Work function and density of states near the Fermi level of films that contain aluminium

Calculations with PBEsol, performed in Quantum ESPRESSO, provide the work function and density of states near the Fermi level of the 11 films that contain aluminium gathered in the following table.

```
crystal           crystal structure                     film  work function (eV)  DOS within 0.2 eV of the Fermi level (states/eV per atom)
AlNi2Cu(110)                      –   8 Å, Cu at the surface                 4.9                                                      0.533
Ti2AlCo4Ag(100)                Cmmm                    9.1 Å                 4.6                                                      0.659
AlNi(110)                 CsCl type                   10.1 Å                 4.9                                                      0.496
La2Al6CoCu(100)                   –   8 Å, Co at the surface                 3.9                                                      0.696
AlCo3B2(010)                      –  11 Å, Al at the surface                 3.1                                                      0.662
Al4NiRu(11-20)                 R-3m                    8.1 Å                 4.5                                                      0.469
BaSrAlGa3(11-20)               P3m1                    6.6 Å                 3.3                                                      0.691
TiTaAlSi(11-20)                   –   7 Å, Al at the surface                 3.7                                                      0.916
Sc5Al2B14(11-20)                  –  11 Å, Al at the surface                 5.2                                                      0.264
AlPd(110)                 CsCl type                   12.9 Å                 4.8                                                      0.344
Al2Ni(11-20)              CdI2 type                    7.0 Å                 4.3                                                      0.573
```

Crystals with a higher density of states near the Fermi level tend to have a smaller work function. Not every pair follows this pattern. Although AlNi2Cu(110) has a higher density of states near the Fermi level than Al4NiRu(11-20), 0.533 states/eV per atom versus 0.469 states/eV per atom, its work function of 4.9 eV is larger than that of Al4NiRu(11-20), which is 4.5 eV. La2Al6CoCu(100) and AlCo3B2(010) form one more exception. The density of states near the Fermi level is higher for La2Al6CoCu(100) (0.696 states/eV per atom) than for AlCo3B2(010) (0.662 states/eV per atom), whereas the work function of La2Al6CoCu(100) is larger, with 3.9 eV against 3.1 eV for AlCo3B2(010).